GPAW was used to calculate the density and volume per atom of 17 crystals of space group I-4m2 with PBE, and the results were entered in the table. The mean atomic mass came from the formula alone and needed no calculation.

| crystal | mean atomic mass (u) | density (g/cm³) | volume per atom (Å³) |
|---|---|---|---|
| ScGeSbTe4 | 107.11 | 5.742 | 30.98 |
| GaGeBiS4 | 68.51 | 5.095 | 22.33 |
| Ge2C | 52.42 | 5.578 | 15.61 |
| Ti4CS | 39.26 | 4.215 | 15.47 |
| In3SbP2 | 88.03 | 4.974 | 29.39 |
| NbAl2Ga | 54.15 | 5.632 | 15.96 |
| CeFeRuP2 | 71.80 | 7.685 | 15.51 |
| LaTaSi2O8 | 42.00 | 5.734 | 12.16 |
| MgHg2Te3 | 134.71 | 6.226 | 35.93 |
| KMg2AsS | 38.94 | 2.163 | 29.89 |
| GaIn2AsP2 | 72.71 | 4.732 | 25.51 |
| GaGeBiTe4 | 123.10 | 6.618 | 30.89 |
| GaGeBiSe4 | 95.32 | 6.249 | 25.33 |
| Zn2CdSeS2 | 64.38 | 4.630 | 23.09 |
| Al2GaN3 | 27.62 | 4.098 | 11.19 |
| ZrSnS4 | 56.36 | 3.542 | 26.42 |
| LaFePtGe2 | 107.02 | 9.287 | 19.13 |

The crystals with the larger volume per atom generally also had the higher mean atomic mass. Not every crystal followed this tendency. KMg2AsS, with a volume per atom of 29.89 Å³, had a larger volume per atom than CeFeRuP2 (15.51 Å³), yet its mean atomic mass of 38.94 u was lower than the 71.80 u of CeFeRuP2. Where a single element was replaced by the one below it in its group, the volume per atom increased each time (GaGeBiS4 22.33 Å³, GaGeBiSe4 25.33 Å³, GaGeBiTe4 30.89 Å³). The volume per atom ranged from 11.19 Å³ for Al2GaN3 to 35.93 Å³ for MgHg2Te3. Taken separately, the 3 crystals that contain tellurium averaged 32.60 Å³ in volume per atom, while the others averaged 20.50 Å³.